The following table brings together 15 crystals with the zinc-blende structure, with density, lattice parameter a, Young's modulus and maximum zone-centre phonon frequency without LO shift for each, as calculated with SevenNet-l3i5 in the program SevenNet.

| crystal | density (g/cm³) | a (Å) | Young's modulus (GPa) | max. phonon at Γ, no LO shift (cm⁻¹) |
|---|---|---|---|---|
| InSb | 5.4 | 6.6450 | 32.3 | 153.57 |
| CdSe | 5.3 | 6.2100 | 37.4 | 161.52 |
| InAs | 5.3 | 6.1917 | 55.9 | 196.79 |
| GaSb | 5.4 | 6.1670 | 41.4 | 175.24 |
| InP | 4.6 | 5.9548 | 94.5 | 330.77 |
| CdS | 4.6 | 5.9405 | 41.9 | 214.77 |
| AlAs | 3.6 | 5.7348 | 80.5 | 317.99 |
| SiGe | 3.8 | 5.5930 | 102.4 | 337.33 |
| GaP | 4.0 | 5.5053 | 97.8 | 289.78 |
| AlP | 2.3 | 5.5001 | 107.3 | 393.60 |
| ZnS | 4.0 | 5.4503 | 78.3 | 249.22 |
| InN | 6.6 | 5.0591 | 123.6 | 430.13 |
| ZnO | 5.5 | 4.6275 | 107.0 | 370.54 |
| BP | 3.0 | 4.5453 | 144.6 | 600.37 |
| SiC | 3.2 | 4.3801 | 309.1 | 694.11 |

As a rule, crystals with a higher maximum zone-centre phonon frequency without LO shift here also have a higher Young's modulus, though the pattern is not without exceptions. The comparison between InP and GaP breaks the pattern. The maximum zone-centre phonon frequency without LO shift is 330.77 cm⁻¹ for InP and 289.78 cm⁻¹ for GaP, but the Young's modulus of InP, 94.5 GPa, is lower than the 97.8 GPa found for GaP. The highest maximum zone-centre phonon frequency without LO shift in the table belongs to SiC, at 694.11 cm⁻¹, while InSb sits at the other end with 153.57 cm⁻¹. Replacing a single element with the next one down its group does not change the maximum zone-centre phonon frequency without LO shift in one consistent direction: BP 600.37 cm⁻¹, AlP 393.60 cm⁻¹, GaP 289.78 cm⁻¹, InP 330.77 cm⁻¹.